Calculated density of states near the Fermi level and substitution energy for niobium-doped crystals

We calculated the density of states near the Fermi level and substitution energy of 8 niobium-doped crystals with PBEsol. The calculations were run in the unnamed plane-wave code, and the results are collected in the table below.

<table>
<tr><th>crystal</th><th>crystal structure</th><th>defect</th><th>DOS within 0.4 eV of the Fermi level (states/eV per atom)</th><th>substitution energy (eV)</th></tr>
<tr><td>TaAl4Ir5</td><td>P4/mmm</td><td>Nb-doped, cell of 40 atoms</td><td>0.213</td><td>0.0</td></tr>
<tr><td>Ti2AlN</td><td>P6_3/mmc</td><td>Nb-doped, cell of 32 atoms</td><td>0.432</td><td>0.8</td></tr>
<tr><td>TiCo2</td><td>cubic Laves</td><td>Nb-doped, cell of 24 atoms</td><td>1.408</td><td>0.5</td></tr>
<tr><td>Ti6Ga2C</td><td>P4/mmm</td><td>Nb-doped, cell of 36 atoms</td><td>0.988</td><td>0.1</td></tr>
<tr><td>Fe2MoB4</td><td>Immm</td><td>Nb-doped, cell of 35 atoms</td><td>0.549</td><td>−0.8</td></tr>
<tr><td>PtMo3</td><td>Pm-3n</td><td>Nb-doped, cell of 32 atoms</td><td>0.990</td><td>−0.5</td></tr>
<tr><td>ZrHf3Ti2N6</td><td>C2/m</td><td>Nb-doped, cell of 24 atoms</td><td>0.353</td><td>1.2</td></tr>
<tr><td>TaN</td><td>WC type</td><td>Nb-doped, −2.4% biaxial strain in the (0001) plane, cell of 36 atoms</td><td>0.052</td><td>0.0</td></tr>
</table>

The highest substitution energy in the table belongs to Nb-doped ZrHf3Ti2N6 (1.2 eV). The lowest substitution energy belongs to Nb-doped Fe2MoB4 (−0.8 eV). In this table the substitution energy and the density of states near the Fermi level show no clear relation to each other. A mean substitution energy of 0.7 eV is found for the 4 crystals that contain titanium, against −0.3 eV for all other crystals in the table. Defect energies in this table are for neutral defects, with atoms exchanged with the pure elements.